Crystals of three elements and their mean nearest-neighbour distance and density

For 10 crystals of three elements, the mean nearest-neighbour distance and density were calculated with PBE+rVV10L. The program used was VASP. The table below shows the results. The column with the mean atomic mass was not calculated. It is obtained from the formula of each crystal.

\begin{tabular}{lrrr}
\hline
crystal & mean nearest-neighbour distance (Å) & mean atomic mass (u) & density (g/cm³) \\
\hline
TaNb3Bi4 (Pmm2) & 2.88 & 162 & 11.6 \\
WTeS (P3m1) & 2.54 & 114 & 8.7 \\
WMoSe4 (P-6m2) & 2.54 & 99 & 7.9 \\
Bi2SbTe3 (P3m1) & 3.10 & 154 & 7.5 \\
LiBiO3 (R-3c) & 1.96 & 53 & 7.1 \\
ZnSnO3 (R-3) & 2.05 & 46 & 6.5 \\
ZnGeO3 (R-3) & 1.93 & 37 & 6.0 \\
Ga3Sb2P (P3m1) & 2.53 & 81 & 5.1 \\
Sc2Ge2Se5 (P-3m1) & 2.72 & 70 & 4.9 \\
MgH2O2 (P-3m1) & 1.20 & 12 & 2.4 \\
\hline
\end{tabular}

The mean nearest-neighbour distance is largest for Bi2SbTe3, at 3.10 Å, and smallest for MgH2O2, at 1.20 Å. As a rule of thumb for this table, the higher the mean atomic mass, the larger the mean nearest-neighbour distance. Not every pair of crystals follows it. Compare WTeS and Sc2Ge2Se5. WTeS has the higher mean atomic mass, 114 u against 70 u. Its mean nearest-neighbour distance, however, is smaller: 2.54 Å against 2.72 Å.